Calculations with PBEsol in the unnamed plane-wave code supply the minimum optical phonon frequency and estimated Vickers hardness of 7 crystals of space group R3m, and the table collects the results.

```json
[
  {"crystal": "GaAlP2", "min. optical phonon at Γ (cm⁻¹)": 89.7, "estimated Vickers hardness (GPa)": 7.40},
  {"crystal": "Ga3In2As2P3", "min. optical phonon at Γ (cm⁻¹)": 37.2, "estimated Vickers hardness (GPa)": 5.75},
  {"crystal": "Ga3In2N5", "min. optical phonon at Γ (cm⁻¹)": 57.7, "estimated Vickers hardness (GPa)": 11.11},
  {"crystal": "AlIn4Sb5", "min. optical phonon at Γ (cm⁻¹)": 25.1, "estimated Vickers hardness (GPa)": 3.29},
  {"crystal": "GaAlSb2", "min. optical phonon at Γ (cm⁻¹)": 44.1, "estimated Vickers hardness (GPa)": 4.54},
  {"crystal": "Ga2In5N7", "min. optical phonon at Γ (cm⁻¹)": 40.9, "estimated Vickers hardness (GPa)": 8.95},
  {"crystal": "Ga3In2Sb5", "min. optical phonon at Γ (cm⁻¹)": 26.9, "estimated Vickers hardness (GPa)": 3.74}
]
```

Crystals with a higher estimated Vickers hardness tend to have a higher minimum optical phonon frequency as well, although this is a tendency rather than a strict rule. Compare Ga3In2As2P3 with GaAlSb2: Ga3In2As2P3 has the higher estimated Vickers hardness, 5.75 GPa against 4.54 GPa, while its minimum optical phonon frequency of 37.2 cm⁻¹ is lower than the 44.1 cm⁻¹ of GaAlSb2. A mean estimated Vickers hardness of 3.86 GPa is found for the 3 crystals that contain antimony, against 8.30 GPa for all the rest.